Each row of the table belongs to one of 7 crystals that contain antimony and gives formation energy, Fermi velocity and volume per atom, calculated with PBE+D4 in VASP.

| crystal | structure | formation energy (eV/atom) | mean Fermi velocity (×10⁵ m/s) | volume per atom (Å³) |
|---|---|---|---|---|
| Li2CuSb | Heusler | −0.2592 | 6.455 | 15.298 |
| Li2AgSb | Heusler | −0.4006 | 6.380 | 16.958 |
| AlSb | NiAs type | 0.0289 | 8.339 | 22.934 |
| BiSb | rock salt | 0.0219 | 7.261 | 31.194 |
| BiSb | NiAs type | 0.0783 | 7.350 | 31.616 |
| BiSb | wurtzite | 0.2168 | 3.419 | 40.420 |
| BiSb | zinc blende | 0.3704 | 5.576 | 43.437 |

The volume per atom is largest for BiSb (zinc blende) (43.437 Å³) and smallest for Li2CuSb (15.298 Å³). In most cases, the formation energy is higher where the volume per atom is larger. Li2AgSb runs against this: its volume per atom is larger than that of Li2CuSb (16.958 Å³ against 15.298 Å³), yet its formation energy, −0.4006 eV/atom, is lower than the −0.2592 eV/atom of Li2CuSb.